For this exercise we calculated the minimum direct gap, mean nearest-neighbour distance and effective electron mass of 11 crystals that contain selenium with r2SCAN+D3(BJ), using VASP, and collected the results in the table.

| crystal | structure | minimum direct gap (eV) | mean nearest-neighbour distance (Å) | electron mass (mₑ) |
|---|---|---|---|---|
| Sc3SbTe4Se2 | Pm | 0.8 | 2.792 | 0.7 |
| W4Se5S3 | P3m1 | 1.1 | 2.479 | 0.4 |
| In4Se3S3 | P2/m | 0.7 | 2.615 | 0.3 |
| MoTeSe | R3m | 1.4 | 2.597 | 0.6 |
| W2TeSe2S | Cm | 1.4 | 2.501 | 0.5 |
| GaInTeSe | P6_3mc | 0.4 | 2.623 | 0.1 |
| Al2SeS | Cm | 2.7 | 2.353 | 0.5 |
| GaInSeS2 | Cmc2_1 | 2.1 | 2.353 | 0.2 |
| BiAsTe2Se | R3m | 0.4 | 2.917 | 0.1 |
| Ga8Te2Se3S3 | Cm | 1.3 | 2.428 | 0.3 |
| GeSnSe2S2 | Pm | 0.7 | 2.513 | 0.5 |

Split the table into the 7 crystals that contain sulfur and the rest. The mean minimum direct gap is 1.4 eV in the first group and 0.8 eV in the second. Crystals with a larger minimum direct gap mostly have a smaller mean nearest-neighbour distance, although this is a tendency rather than a strict rule. The tendency does not hold for MoTeSe and W4Se5S3. The minimum direct gap of MoTeSe is larger, 1.4 eV against 1.1 eV, but its mean nearest-neighbour distance, 2.597 Å, is larger than that of W4Se5S3, 2.479 Å.